For 7 crystals of two elements I have computed the volume per atom and density with LDA, using GPAW 26.7.0. The results are collected in the table below. The column of mean atomic masses stands apart from the others: its values follow from the composition alone.

| crystal | mean atomic mass (u) | volume per atom (Å³) | density (g/cm³) |
|---|---|---|---|
| Ag2O (Pn-3m) | 77 | 16.56 | 7.75 |
| MoTe2 (P6_3/mmc) | 117 | 23.70 | 8.20 |
| ZnSe (zinc blende) | 72 | 21.41 | 5.60 |
| TiC (WC type) | 30 | 10.29 | 4.83 |
| HfN (rock salt) | 96 | 11.13 | 14.36 |
| NbB2 (P6/mmm) | 38 | 8.89 | 7.13 |
| TiO2 (P4_2/mnm) | 27 | 10.11 | 4.37 |

The highest density in the table belongs to HfN and the lowest to TiO2. There is a tendency, though not a strict one, for the mean atomic mass to increase with the density.

Consider HfN and MoTe2. The density is 14.36 g/cm³ for HfN and 8.20 g/cm³ for MoTe2, so HfN has the higher density. Its mean atomic mass, however, is lower: 96 u, as against 117 u. One might expect MoTe2, with its heavier atoms, to be denser than HfN. It is not, because each atom in MoTe2 occupies 23.70 Å³, compared with 11.13 Å³ in HfN, and this extra volume more than offsets the extra mass.